# Calculated net spin moment per atom and density of states near the Fermi level of films with (010) faces

The table below collects the calculated net spin moment per atom and density of states near the Fermi level of 9 films with (010) faces, obtained with PBEsol in VASP 6.6.1.

| crystal | crystal structure | film | net moment per atom (μB) | DOS within 0.2 eV of the Fermi level (states/eV per atom) |
|---|---|---|---|---|
| FeNiB2(010) | P2_1/m | 7.5 Å | 0.065 | 0.51 |
| CrPbO4(010) | Cmmm | 6.7 Å | 0.311 | 0.43 |
| Fe5CoNi2(010) | Cmm2 | 7.7 Å | 2.001 | 1.04 |
| FeCo(010) | P2_1/m | 5.9 Å | 2.250 | 0.97 |
| CoNiCu(010) | Imm2 | 8.8 Å | 0.776 | 1.22 |
| CrFeAs2(010) | Pmc2_1 | 6.0 Å | 0.581 | 0.82 |
| Co3PdPt2O6(010) | C2/m | 12.7 Å | 0.104 | 0.38 |
| MnFe2Ni3B6(010) | – | 9 Å, Mn at the surface | 0.142 | 0.45 |
| CoCu5Pt(010) | Cm | 6.5 Å | 0.244 | 0.75 |

The density of states near the Fermi level ranges from 0.38 states/eV per atom for Co3PdPt2O6(010) to 1.22 states/eV per atom for CoNiCu(010). Where the density of states near the Fermi level is higher, the net spin moment per atom is usually larger too. Against this tendency, FeNiB2(010) has a higher density of states near the Fermi level than CrPbO4(010) (0.51 states/eV per atom against 0.43 states/eV per atom) but a smaller net spin moment per atom (0.065 μB against 0.311 μB). For the 5 crystals that contain cobalt, the density of states near the Fermi level averages 0.87 states/eV per atom, whereas the other crystals average 0.55 states/eV per atom.